**Log entry, films with (010) faces that contain iridium: work function and density of states near the Fermi level**

What follows are 7 films with (010) faces that contain iridium with their work function and density of states near the Fermi level. Every value comes from our own LDA calculations in SIESTA 5.4.2. We did not relax the structures again here. They come from an earlier relaxation with PBEsol.

| crystal | crystal structure | film | work function (eV) | DOS within 0.2 eV of the Fermi level (states/eV per atom) |
|---|---|---|---|---|
| RhIr3(010) | C2/m | 8.1 Å | 4.7 | 1.30 |
| PtIrSi2(010) | Pmc2_1 | 6.0 Å | 3.7 | 0.43 |
| PtIrSiGe(010) | Pmc2_1 | 12.2 Å | 5.0 | 0.21 |
| AgIrTe4(010) | P2_1/c | 13.2 Å | 4.7 | 0.34 |
| TiIrSi(010) | Pnma | 3.8 Å | 4.6 | 0.89 |
| Al3Ir(010) | C2/m | 8.7 Å | 4.3 | 0.45 |
| Pd2RhIr(010) | C2/m | 6.8 Å | 4.9 | 1.83 |

No crystal in the table has a work function above that of PtIrSiGe(010) (5.0 eV) or below that of PtIrSi2(010) (3.7 eV). We see no clear connection between the work function and the density of states near the Fermi level in these crystals.